## Crystals that contain thallium, calculated maximum atomic spin moments

The maximum atomic spin moments given here for 13 crystals that contain thallium come from r2SCAN calculations in VASP 6.6.1. Before these calculations, each structure was relaxed with PBE+U. The mean atomic mass is taken from the formula, not from any calculation.

```
crystal,structure,mean atomic mass (u),max. spin moment of an atom (μB)
RbMn2Tl7O6,C2/m,108,4.3
Tl4CoF7,I-4m2,84,3.2
CrTl4CuF8,P4/mmm,78,3.3
CrTlO3,Pnma,61,2.8
Tl2Fe2F7,Imma,59,4.2
TlFeGeO4,P2_13,57,4.0
CrTlOF3,P2_1,55,2.3
Mn2TlO4,Pnma,54,3.8
VTlNiO4,Pnma,54,1.6
Tl2CoP2O7,P-42_1m,53,2.7
V2InTlO8,P-1,46,0.0
V4TlO10,C2/m,38,0.4
LiCr4TlO9,C2/m,38,2.7
```

The mean atomic mass mostly follows the maximum atomic spin moment, being higher in crystals whose maximum atomic spin moment is larger. Tl2Fe2F7 is an exception: its maximum atomic spin moment is larger than that of Tl4CoF7 (4.2 μB against 3.2 μB), yet its mean atomic mass is lower (59 u against 84 u). The 3 crystals that contain vanadium have a mean maximum atomic spin moment of 0.7 μB, the others one of 3.3 μB.